**Band gaps of crystals that contain gallium**

Using AM05 as implemented in SIESTA, the band gaps of 10 crystals that contain gallium were calculated. The results are shown below. Before these calculations, the structures were relaxed with PBEsol. The mean atomic mass is included for comparison. It follows from the formula and was not calculated.

| crystal | band gap (eV) | mean atomic mass (u) |
|---|---|---|
| ScAl6GaN8 (F-43m) | 3.3 | 24.29 |
| GaAl3N4 (I-42m) | 3.3 | 25.84 |
| Sc2GaN3 (I4/mmm) | 0.3 | 33.61 |
| YSc3GaN5 (Cm) | 0.5 | 36.35 |
| Y2GaN3 (P3m1) | 1.0 | 48.26 |
| Cr6AlGa (Pm-3) | 0.0 | 51.09 |
| GaMo4S8 (F-43m) | 0.0 | 54.62 |
| GaAlAs2 (Cm) | 1.2 | 61.64 |
| GaIn2As3 (Imm2) | 0.0 | 87.35 |
| Ta3Nb3Ga2 (Pmm2) | 0.0 | 120.13 |

The 4 crystals that contain aluminium have a mean band gap of 1.9 eV, and the others one of 0.3 eV. As a rule, though with some exceptions, the crystals with the larger band gaps have the lower mean atomic masses. For GaAlAs2 (band gap 1.2 eV, mean atomic mass 61.64 u) and Sc2GaN3 (band gap 0.3 eV, mean atomic mass 33.61 u), the tendency fails: the larger band gap belongs to GaAlAs2, yet its mean atomic mass is higher.